## Results for films that contain silicon: mean nearest-neighbour distance and surface energy

For 10 films that contain silicon, the following table gives the mean nearest-neighbour distance and surface energy as calculated with rigid-ion Morse in LAMMPS.

| crystal | crystal structure | film | mean nearest-neighbour distance (Å) | surface energy (J/m²) |
|---|---|---|---|---|
| SiO2(0001) | P3_221 | 16.3 Å | 1.567 | 2.6 |
| ZrSiO4(110) | I4_1/amd | 7.0 Å | 1.695 | 2.3 |
| TiSiO4(100) | Cmmm | 12.5 Å | 1.789 | 1.9 |
| Mg2SiO4(010) | Pbam | 4.4 Å | 1.830 | 1.8 |
| Li2SiO3(110) | Cmc2_1 | 9.2 Å | 1.674 | 1.8 |
| Sc2TiSiO7(010) | Cm | 4.3 Å | 1.756 | 1.6 |
| Zn2SiO4(110) | I-42d | 7.5 Å | 1.691 | 1.4 |
| Sc2Si2O7(110) | C2/m | 5.0 Å | 1.683 | 1.2 |
| CaLi2SiO4(100) | I-42m | 5.0 Å | 1.768 | 1.2 |
| ZnSiO3(11-20) | R3m | 11.0 Å | 1.737 | 0.3 |

The surface energy ranges from 0.3 J/m² for ZnSiO3(11-20) to 2.6 J/m² for SiO2(0001). Comparing the surface energy with the mean nearest-neighbour distance, we see no consistent pattern in this table.